For 14 point defects in crystals that contain silicon, distance to the site's neighbours and change in volume per atom were computed. The method was rSCAN, and the program was VASP. The table shows the results.

```
crystal,crystal structure,defect,mean distance to neighbours (Å),change in volume (%)
CoNiSi4,R-3m,25% Sn,2.712,14.507
SiO2,rutile,25% Se,1.972,12.005
NbMoSi2Ge2,Pm,25% In,2.895,4.056
SiGe6Sn5,P3m1,20% Sb,2.724,2.342
Ni7Si4,P-6m2,25% Al,2.224,1.975
Ta3SiC2,P6_3/mmc,25% B,2.255,1.427
SiC,P6_3mc,"B-doped, cell of 32 atoms",1.941,1.420
PdIrSi2,Pmm2,16.7% Ga,2.738,0.831
W3Mo2Si6Ge4,I4mm,25% As,2.740,0.691
Si7Ge3C4,Imm2,25% N,2.075,0.336
Si5Ge3,R3m,"As-doped, cell of 32 atoms",2.452,0.263
Ni5Pt3Si2Ge2,P3m1,16.7% Zn,2.632,-1.052
Si4Ge5Sn3,P3m1,16.7% Al,2.507,-1.822
CoSi,P2_13,25% Be,2.485,-2.602
```

Sorting by change in volume per atom gives no clear order in the distance to the site's neighbours. The crystals that contain carbon number 3. Their distance to the site's neighbours is 2.090 Å on average, against 2.553 Å for the others.